This table holds longitudinal speed of sound and Young's modulus for 8 crystals that contain antimony. The values come from PBEsol calculations run in VASP. Mean atomic masses are listed for reference. They follow from the formula alone.

| crystal | longitudinal speed of sound (km/s) | Young's modulus (GPa) | mean atomic mass (u) |
|---|---|---|---|
| NaIn3Sb2Te2 (P-4m2) | 2.916 | 23.7 | 108.27 |
| GaTlSb2 (P-4m2) | 3.232 | 51.6 | 129.41 |
| AlIn3Sb4 (Pmm2) | 3.716 | 56.9 | 107.31 |
| Sb4Te5Se (C2/m) | 3.243 | 58.3 | 120.40 |
| AlGa2InSb4 (Amm2) | 3.999 | 67.4 | 96.04 |
| AlGaSbAs (Cm) | 4.685 | 83.7 | 73.35 |
| Ga6Sb3As2P (P3m1) | 4.513 | 90.0 | 80.37 |
| Al3SbAsP (C222_1) | 5.746 | 92.8 | 51.43 |

The highest Young's modulus in the table belongs to Al3SbAsP, at 92.8 GPa. At the other end is NaIn3Sb2Te2, with 23.7 GPa. The Young's modulus and the longitudinal speed of sound tend to rise together: a higher Young's modulus usually comes with a higher longitudinal speed of sound.

Compare Sb4Te5Se with AlIn3Sb4. With 58.3 GPa, Sb4Te5Se has a higher Young's modulus than AlIn3Sb4 (56.9 GPa), and still its longitudinal speed of sound of 3.243 km/s is lower than that of AlIn3Sb4, which is 3.716 km/s. Of the crystals in the table, 3 contain arsenic. Their mean Young's modulus is 88.8 GPa, and that of the others is 51.6 GPa.